This screening covered 9 point defects in crystals that contain sulfur. Their distance to the site's neighbours and change in volume per atom were computed with PBE+D3(BJ) in the unnamed code and are collected in the table.

```json
[
  {"crystal": "Ti2SnS6", "crystal structure": "P-3m1", "defect": "16.7% Bi", "mean distance to neighbours (Å)": 3.04, "change in volume (%)": 6.3},
  {"crystal": "Hf2TeSe2S", "crystal structure": "P3m1", "defect": "5.56% I", "mean distance to neighbours (Å)": 2.92, "change in volume (%)": 1.0},
  {"crystal": "VMoS4", "crystal structure": "P-6m2", "defect": "I-doped, cell of 24 atoms", "mean distance to neighbours (Å)": 2.73, "change in volume (%)": 1.8},
  {"crystal": "ReMo3S8", "crystal structure": "Pmm2", "defect": "12.5% Br", "mean distance to neighbours (Å)": 2.66, "change in volume (%)": 2.9},
  {"crystal": "Zr2TeSe2S", "crystal structure": "P3m1", "defect": "As-doped, cell of 36 atoms", "mean distance to neighbours (Å)": 2.64, "change in volume (%)": 0.6},
  {"crystal": "Hf2Te2SeS", "crystal structure": "Cm", "defect": "P-doped, cell of 36 atoms", "mean distance to neighbours (Å)": 2.52, "change in volume (%)": -0.4},
  {"crystal": "In8TeSe6S", "crystal structure": "Cm", "defect": "12.5% Zn", "mean distance to neighbours (Å)": 2.51, "change in volume (%)": -3.0},
  {"crystal": "MoSeS", "crystal structure": "R3m", "defect": "6.25% Cl, −3% biaxial strain in the (0001) plane", "mean distance to neighbours (Å)": 2.46, "change in volume (%)": 0.4},
  {"crystal": "NbMo3S8", "crystal structure": "Imm2", "defect": "6.25% N", "mean distance to neighbours (Å)": 2.00, "change in volume (%)": -0.4}
]
```

In this set, a larger distance to the site's neighbours generally comes with a larger change in volume per atom, although the relation is not strict. Hf2TeSe2S with 5.56% I goes against the trend when set beside ReMo3S8 with 12.5% Br. Its distance to the site's neighbours is larger, 2.92 Å against 2.66 Å, while its change in volume per atom is smaller, 1.0 % against 2.9 %. The largest change in volume per atom in the table, 6.3 %, is found for Ti2SnS6 with 16.7% Bi. At the other end, In8TeSe6S with 12.5% Zn has the smallest change in volume per atom, −3.0 %. Averaged over the 5 crystals that contain selenium, the change in volume per atom is −0.3 %. For the remaining crystals the mean is 2.6 %.